**Silicon vacancies: defect formation energy, maximum shift of a host atom and outward shift of the neighbours**

Below are 10 silicon vacancies with their defect formation energy, maximum shift of a host atom and outward shift of the neighbours. All values are calculated: PBEsol, run in GPAW.

| crystal | crystal structure | defect | defect formation energy (eV) | max. shift of a host atom (Å) | mean outward shift of neighbours (Å) |
|---|---|---|---|---|---|
| Si3Ge3Sn2 | P3m1 | Si vacancy (site 1 of 3), cell of 31 atoms | 2.054 | 1.5 | -0.5 |
| Si3Ge | R3m | Si vacancy (next to 4 Si), cell of 27 atoms | 2.860 | 2.1 | -0.6 |
| ZrCuSiP | P4/nmm | Si vacancy, cell of 31 atoms | 2.109 | 0.0 | 0.0 |
| Si6Ge3C | Cm | Si vacancy (site 5 of 6), cell of 29 atoms | 2.125 | 0.6 | -0.3 |
| Si2Ge | P3m1 | Si vacancy (site 6 of 8), cell of 35 atoms | 3.170 | 0.7 | -0.4 |
| YAlSi | Cmcm | Si vacancy, cell of 35 atoms | 1.654 | 0.1 | 0.0 |
| Si4SnC5 | Cm | Si vacancy (site 3 of 4), cell of 29 atoms | 7.912 | 0.2 | 0.2 |
| SiGe | Cm | Si vacancy (site 3 of 5), cell of 29 atoms | 2.853 | 0.5 | -0.3 |
| Si4Ge7Sn | P3m1 | Si vacancy (site 3 of 4), cell of 47 atoms | 1.508 | 1.9 | -0.5 |
| Si2GeC | Cm | Si vacancy (site 6 of 6), cell of 23 atoms | 1.550 | 0.6 | 0.3 |

Where the outward shift of the neighbours is larger, the maximum shift of a host atom is mostly smaller. Compare the Si vacancy in Si2GeC and the Si vacancy in ZrCuSiP. The outward shift of the neighbours of the Si vacancy in Si2GeC is larger (0.3 Å against 0.0 Å), but its maximum shift of a host atom, 0.6 Å, is larger than that of the Si vacancy in ZrCuSiP, 0.0 Å. Mean outward shift of the neighbours: -0.3 Å for the 7 crystals that contain germanium, 0.1 Å for the rest.

Defect energies are for neutral defects, with atoms exchanged with the pure elements.